Crystals of the Cu3Au type: calculated lattice parameter a, maximum zone-centre phonon frequency without LO shift and shear modulus

Using VASP 6.6.1 with PBEsol, we computed the lattice parameter a, maximum zone-centre phonon frequency without LO shift and shear modulus of 11 crystals of the Cu3Au type, and the table reports the results.

| crystal | a (Å) | max. phonon at Γ, no LO shift (cm⁻¹) | shear modulus (GPa) |
|---|---|---|---|
| ThPb3 | 4.84 | 110 | 23.3 |
| ThSn3 | 4.69 | 141 | 35.4 |
| CaIn3 | 4.64 | 185 | 23.9 |
| TiAg3 | 4.08 | 188 | 19.8 |
| ZrIr3 | 3.94 | 213 | 166.8 |
| PdMo3 | 3.92 | 241 | 109.1 |
| TaZn3 | 3.87 | 222 | 81.8 |
| HfCo3 | 3.67 | 247 | 83.9 |
| Ni3Pt | 3.60 | 264 | 102.4 |
| Mn3Ge | 3.59 | 306 | 68.2 |
| MnCo3 | 3.44 | 286 | 164.9 |

As a rule, though not without exceptions, the crystals with the larger lattice parameters a show the lower maximum zone-centre phonon frequencies without LO shift. An example that departs from the trend is PdMo3. Its lattice parameter a of 3.92 Å lies above the 3.87 Å of TaZn3, yet its maximum zone-centre phonon frequency without LO shift is higher: 241 cm⁻¹ against 222 cm⁻¹. The highest maximum zone-centre phonon frequency without LO shift in the table belongs to Mn3Ge (306 cm⁻¹), and the lowest to ThPb3 (110 cm⁻¹).